Crystals that contain silicon: minimum direct gaps

For 14 crystals that contain silicon, the minimum direct gaps were calculated with WC in GPAW 26.7.0 and are given in the table. Relaxation of the crystal structures had been carried out with PBEsol in advance. Mean atomic masses are taken from the chemical formula and are not results of the calculations.

```
crystal      structure  minimum direct gap (eV)  mean atomic mass (u)
SiO2        P2_12_12_1                      6.0                 20.03
Si3GeO8             C2                      4.9                 23.74
Si2SnCO8          Imm2                      2.4                 26.24
Si2GeN4         P2_1/m                      3.8                 26.40
Si3SnO8           C2/m                      3.1                 27.58
Si5SnC6             Cm                      1.2                 27.60
Si3Ge3N8            Pm                      3.4                 29.59
ZrSiO4          I4_1/a                      4.3                 30.55
ZrSi3Ge2N8          C2                      1.8                 30.91
HfSi3O8             C2                      5.3                 32.56
ZrSiGe2O8         Cmmm                      2.1                 32.71
SiGeSn2O8         Cmm2                      1.4                 38.84
Fe2Si3           P-4c2                      0.2                 39.19
Si7Ge9              Pm                      0.2                 53.14
```

The mean atomic mass mostly decreases as the minimum direct gap increases. HfSi3O8 does not follow this tendency. Compared with Si2SnCO8, it has the larger minimum direct gap (5.3 eV against 2.4 eV), but the higher mean atomic mass (32.56 u against 26.24 u). The tendency is likewise not followed by ZrSiO4 when compared with Si3SnO8. With 4.3 eV against 3.1 eV, the minimum direct gap of ZrSiO4 is larger, while its mean atomic mass of 30.55 u is higher than the mean atomic mass of 27.58 u found for Si3SnO8.